Using VASP 6.6.1 with SCAN, I obtained mean nearest-neighbour distance, density, band gap and formation energy for 8 crystals of space group R32 that contain oxygen. These are listed in the table.

\begin{tabular}{lrrrr}
\hline
crystal & mean nearest-neighbour distance (Å) & density (g/cm³) & band gap (eV) & formation energy (eV/atom) \\
\hline
Mg3Zn3Se4O2 & 2.262 & 4.4 & 0.00 & -1.074 \\
ZrAl2PbO6 & 1.966 & 7.2 & 2.46 & -2.901 \\
BaZrAl2O6 & 1.992 & 5.8 & 3.52 & -3.257 \\
SrZrAl2O6 & 1.955 & 5.4 & 3.96 & -3.391 \\
CaZrAl2O6 & 1.930 & 4.8 & 4.20 & -3.455 \\
YAlO3 & 2.003 & 4.8 & 4.82 & -3.480 \\
LuYAl2O6 & 1.941 & 7.0 & 5.98 & -3.719 \\
SiO2 & 1.611 & 2.1 & 6.29 & -3.047 \\
\hline
\end{tabular}

On the whole, a larger band gap goes with a smaller mean nearest-neighbour distance in this table. An exception is YAlO3: its band gap (4.82 eV) is larger than that of ZrAl2PbO6 (2.46 eV), yet its mean nearest-neighbour distance (2.003 Å) is larger than that of ZrAl2PbO6 (1.966 Å).